### Films with (101) faces: calculated surface energy and work function

The following table gives calculated values for the surface energy and work function of 9 films with (101) faces. The calculations were carried out in GPAW with PBEsol.

| crystal | crystal structure | film | surface energy (J/m²) | work function (eV) |
|---|---|---|---|---|
| Zr2Ni(101) | I4/mcm | 10.0 Å | 1.981 | 3.6 |
| Na2Au(101) | I4/mcm | 11.0 Å | 0.412 | 2.9 |
| TiTa2Ru3(101) | P4/mmm | 8.7 Å | 2.947 | 4.1 |
| WMoSi4(101) | P4/mmm | 5.9 Å | 2.530 | 5.0 |
| Ta2Co(101) | I4/mcm | 7.6 Å | 3.103 | 4.4 |
| Ta2Si(101) | I4/mcm | 3.9 Å | 2.712 | 4.2 |
| ZnIn2(101) | I4/mcm | 6.3 Å | 0.608 | 4.1 |
| InBi(101) | P4/nmm | 6.9 Å | 0.362 | 4.0 |
| CoMo2(101) | I4/mcm | 9.2 Å | 3.343 | 4.6 |

Broadly speaking, the work function increases with the surface energy in this set, so that a higher surface energy generally means a larger work function. Not every crystal fits this picture. For TiTa2Ru3(101) the surface energy is 2.947 J/m², which is higher than the 2.530 J/m² of WMoSi4(101), but for WMoSi4(101) the work function is 5.0 eV, and that of TiTa2Ru3(101), 4.1 eV, is smaller.